For each of 10 crystals that contain oxygen, the file records the band gap and mean nearest-neighbour distance as calculated with PBEsol using VASP 6.6.1. PBEsol tends to give band gaps smaller than those measured.

| crystal | structure | band gap (eV) | mean nearest-neighbour distance (Å) |
|---|---|---|---|
| ZrSi3O8 | P-4m2 | 4.7 | 1.6454 |
| BaAl2RuO6 | P2_1/m | 0.0 | 1.8554 |
| ZnPdO2 | R-3m | 0.0 | 1.9442 |
| Ti3Cd2O8 | R-3m | 1.7 | 1.9809 |
| Sc3InO6 | R-3 | 3.9 | 2.0664 |
| GaCuSO | P3m1 | 0.0 | 2.1013 |
| Sr2Zr7O16 | R-3 | 4.0 | 2.1185 |
| Sr2HfPbO6 | C2/m | 2.3 | 2.1558 |
| Ba3Zr2TiO9 | P4/mmm | 1.8 | 2.1972 |
| KLaHfSnO6 | F-43m | 3.1 | 2.2012 |

Within this table, band gap and mean nearest-neighbour distance show no clear relationship. The largest mean nearest-neighbour distance in the table belongs to KLaHfSnO6 (2.2012 Å), and the smallest to ZrSi3O8 (1.6454 Å).